Minimum direct gap and mean nearest-neighbour distance of films with (11-20) faces that contain nitrogen

Below are 13 films with (11-20) faces that contain nitrogen. Their minimum direct gap and mean nearest-neighbour distance come from calculations with PBEsol in VASP 6.6.1.

| crystal | crystal structure | film | minimum direct gap (eV) | mean nearest-neighbour distance (Å) |
|---|---|---|---|---|
| In2AsN(11-20) | R3m | 3.9 Å | 1.5 | 2.202 |
| GaAl3N4(11-20) | P3m1 | 4.7 Å | 1.8 | 1.835 |
| GaAlN2(11-20) | P3m1 | 7.9 Å | 2.1 | 1.861 |
| MgSiN2(11-20) | P3m1 | 7.7 Å | 1.7 | 1.771 |
| BN(11-20) | wurtzite | 10.2 Å | 4.2 | 1.511 |
| ZnCdNF(11-20) | P3m1 | 6.8 Å | 0.2 | 2.028 |
| Ga2PN(11-20) | R3m | 5.3 Å | 0.7 | 2.008 |
| GaBN2(11-20) | P3m1 | 5.7 Å | 1.9 | 1.554 |
| ZnSiN2(11-20) | R3m | 4.6 Å | 1.4 | 1.744 |
| AlN(11-20) | P6_3/mmc | 13.2 Å | 2.1 | 1.894 |
| Al4PN3(11-20) | P3m1 | 4.9 Å | 1.6 | 1.897 |
| AlGaAsN(11-20) | R3m | 5.4 Å | 0.6 | 2.007 |
| AlB2N3(11-20) | P3m1 | 6.9 Å | 2.1 | 1.562 |

Of all the crystals, In2AsN(11-20) has the largest mean nearest-neighbour distance (2.202 Å). BN(11-20) has the smallest mean nearest-neighbour distance (1.511 Å). The mean nearest-neighbour distance and the minimum direct gap tend to move in opposite directions. A crystal with a larger mean nearest-neighbour distance usually has a smaller minimum direct gap. AlN(11-20) does not fit the trend when compared with ZnSiN2(11-20). It has the larger mean nearest-neighbour distance of the two (1.894 Å and 1.744 Å). However, its minimum direct gap is larger (2.1 eV and 1.4 eV). In2AsN(11-20) and AlGaAsN(11-20) are also an exception. In2AsN(11-20) has the larger mean nearest-neighbour distance (2.202 Å against 2.007 Å), but its minimum direct gap is larger (1.5 eV against 0.6 eV).